For 12 crystals of three elements, the table reports densities of states near the Fermi level as obtained from calculations with r2SCAN. These calculations were carried out in the unnamed plane-wave code. The atomic positions and cell shapes had been optimised with PBEsol in advance. Unlike the other columns, the mean atomic mass comes from the formula alone.

```
crystal   structure  mean atomic mass (u)  DOS within 0.2 eV of the Fermi level (states/eV per atom)
In2Co3P2       R-3m                 66.91                                                       0.85
FeNiCu         P3m1                 59.36                                                       0.62
VCoB2         I-4m2                 32.87                                                       0.43
ScVSi4         F222                 34.71                                                       0.39
RuWO5          I4mm                 52.13                                                       0.36
TaNbC2         C2/m                 74.47                                                       0.33
NiPdSi2      Pmn2_1                 55.32                                                       0.28
AgPbAs     P4_2/mmc                130.00                                                       0.23
CdAg5Sn2       Pmm2                111.15                                                       0.23
TaNbSe8        P422                 90.56                                                       0.22
HfMoAs2        Imm2                106.07                                                       0.17
GaInSb2         R3m                107.02                                                       0.01
```

In most cases, a higher density of states near the Fermi level goes with a lower mean atomic mass. In2Co3P2 runs against this tendency when compared with ScVSi4. Its density of states near the Fermi level is higher, with 0.85 states/eV per atom as opposed to 0.39 states/eV per atom. Its mean atomic mass, however, is higher, with 66.91 u as opposed to 34.71 u. Of the crystals listed, In2Co3P2 has the highest density of states near the Fermi level, at 0.85 states/eV per atom. The lowest density of states near the Fermi level belongs to GaInSb2, at 0.01 states/eV per atom.